## Values of minimum direct gap and formation energy for a set of crystals that contain tellurium

For 9 crystals that contain tellurium, I calculated the minimum direct gap and formation energy with PBEsol in VASP, and the results are in the table below. The average atomic mass column needs no calculation beyond the formula itself.

```
crystal             minimum direct gap (eV)  mean atomic mass (u)  formation energy (eV/atom)
W3TeO12 (Pmm2)                        1.403                 54.44                      −1.861
Mg2Cd3Te5 (Imm2)                      1.277                102.38                      −0.553
Zn5CdTe6 (P31m)                       1.104                100.41                      −0.388
Zn6Te5Se (P31m)                       1.080                 92.44                      −0.432
SrLi3GaTe4 (P-43m)                    0.813                 76.51                      −0.700
CuBiTeSe (R3m)                        0.757                119.77                      −0.005
NaTlSb2Te4 (C2/m)                     0.687                122.66                      −0.320
Ge2PbTe2Se (P1)                       0.577                114.44                      −0.205
Cd5Te4S (R3m)                         0.260                110.45                      −0.397
```

- W3TeO12 has the largest minimum direct gap in the table, at 1.403 eV, and Cd5Te4S the smallest, at 0.260 eV.
- On the whole, the minimum direct gap falls as the mean atomic mass rises in this table.
- Mg2Cd3Te5 and SrLi3GaTe4 go the other way. The mean atomic mass is 102.38 u for Mg2Cd3Te5 and 76.51 u for SrLi3GaTe4, so higher for Mg2Cd3Te5, but the minimum direct gap of Mg2Cd3Te5 is larger, 1.277 eV against 0.813 eV.
- Another case is CuBiTeSe, which has a higher mean atomic mass than Cd5Te4S (119.77 u vs. 110.45 u) and still ends up with a larger minimum direct gap: 0.757 eV, compared with 0.260 eV for Cd5Te4S.

Whether all of these crystals can be made is not something these calculations tell us. Some are known only on paper.